Density, volume per atom and formation energy of crystals that contain rubidium: calculated values

The following table holds the density, volume per atom and formation energy of 12 crystals that contain rubidium. The values come from calculations in SevenNet with SevenNet-0. The mean atomic mass requires no calculation. It is fixed by the formula.

| crystal | structure | mean atomic mass (u) | density (g/cm³) | volume per atom (Å³) | formation energy (eV/atom) |
|---|---|---|---|---|---|
| CsRbSn2Br6 | P4/mmm | 94 | 3.8 | 40.6 | −1.326 |
| Rb2SnI6 | Fm-3m | 117 | 4.3 | 45.4 | −1.043 |
| RbLaO2 | R-3m | 64 | 5.3 | 20.0 | −2.659 |
| CsRbSnBr6 | F-43m | 91 | 4.0 | 37.9 | −1.371 |
| RbNa3F4 | Imma | 29 | 2.9 | 16.5 | −2.557 |
| RbCaBr3 | cubic perovskite | 73 | 3.2 | 37.8 | −2.054 |
| CsRbSnBr2Cl4 | I-4m2 | 71 | 3.4 | 35.0 | −1.518 |
| Rb3K3Au2O2 | P-4m2 | 80 | 4.0 | 32.9 | −0.749 |
| Rb2HfI3Cl3 | Fmm2 | 93 | 3.9 | 39.9 | −1.724 |
| RbLiTa2O6 | P4/mmm | 55 | 7.0 | 13.0 | −2.591 |
| Rb2HfCl6 | Fm-3m | 62 | 3.3 | 31.3 | −2.078 |
| RbF | zinc blende | 52 | 2.8 | 31.2 | −2.562 |

The volume per atom is largest for Rb2SnI6, at 45.4 Å³, and smallest for RbLiTa2O6, at 13.0 Å³. In most cases, a larger volume per atom goes with a higher mean atomic mass. Compared with RbLiTa2O6, RbNa3F4 has a larger volume per atom (16.5 Å³ against 13.0 Å³) but a mean atomic mass that is lower (29 u against 55 u). This pair runs against the tendency. For the 3 crystals that contain oxygen, the mean volume per atom is 22.0 Å³. The remaining entries average 35.1 Å³.